Below are 11 films that contain molybdenum with their work function, density of states near the Fermi level, surface energy and mean nearest-neighbour distance, all calculated with PBEsol using GPAW.

| crystal | crystal structure | film | work function (eV) | DOS within 0.2 eV of the Fermi level (states/eV per atom) | surface energy (J/m²) | mean nearest-neighbour distance (Å) |
|---|---|---|---|---|---|---|
| MoSi2C3(010) | Imm2 | 14.4 Å | 5.2 | 0.389 | 1.720 | 1.86 |
| MoP2(100) | C2/m | 7.4 Å | 4.7 | 0.446 | 1.744 | 2.40 |
| TiMoSi2Ge2(100) | C2 | 4.2 Å | 4.6 | 0.488 | 1.535 | 2.56 |
| TaW2Mo2(100) | C2/m | 19.4 Å | 4.4 | 0.613 | 3.779 | 2.67 |
| Co2MoB4(001) | Immm | 6.2 Å | 5.2 | 0.625 | 2.736 | 1.93 |
| WMoGe2(10-10) | P-3m1 | 8.2 Å | 4.5 | 0.719 | 1.954 | 2.50 |
| MoN(10-10) | NiAs type | 10.0 Å | 4.2 | 0.743 | 1.663 | 2.11 |
| MoP(11-20) | WC type | 9.6 Å | 4.6 | 0.907 | 2.724 | 2.41 |
| W2Mo(001) | I4/mmm | 9.4 Å | 4.3 | 0.981 | 4.334 | 2.65 |
| OsMo(11-20) | WC type | 6.9 Å | 4.4 | 1.007 | 3.294 | 2.58 |
| NbMo(100) | P2/m | 6.5 Å | 3.8 | 1.166 | 3.215 | 2.61 |

Crystals with a higher surface energy mostly have a larger mean nearest-neighbour distance. Co2MoB4(001) and TiMoSi2Ge2(100) go against it. Although the surface energy of Co2MoB4(001) (2.736 J/m²) is higher than that of TiMoSi2Ge2(100) (1.535 J/m²), its mean nearest-neighbour distance (1.93 Å) is smaller than the 2.56 Å of TiMoSi2Ge2(100). W2Mo(001) has the highest surface energy in the table, 4.334 J/m². TiMoSi2Ge2(100) has the lowest surface energy, 1.535 J/m².